## Computed estimated Vickers hardness and density of selected crystals that contain indium

This entry collects calculated values of the estimated Vickers hardness and density for 8 crystals that contain indium. All calculations were carried out in VASP 6.6.1 at the PBE level.

```
crystal     structure  estimated Vickers hardness (GPa)  density (g/cm³)
Ga2In2AsP3       Cmm2                              5.60             4.59
In2AsP          P-4m2                              4.13             4.97
Al3InP4         P-43m                              6.39             3.00
In3SbAsP           Cm                              3.71             5.15
GaInP2           P3m1                              5.71             4.33
AlInAs2           R3m                              4.75             4.58
GaInSb2          P3m1                              3.29             5.34
Ga5InP6            Cm                              7.01             4.14
```

Of all entries, the estimated Vickers hardness is highest for Ga5InP6 and lowest for GaInSb2, the values being 7.01 GPa and 3.29 GPa respectively. In general, a higher estimated Vickers hardness goes together with a lower density in this set, although the relation is not strict. One departure from this pattern concerns Ga2In2AsP3 and AlInAs2. The estimated Vickers hardness of Ga2In2AsP3 is higher (5.60 GPa against 4.75 GPa), while its density is higher (4.59 g/cm³ against 4.58 g/cm³).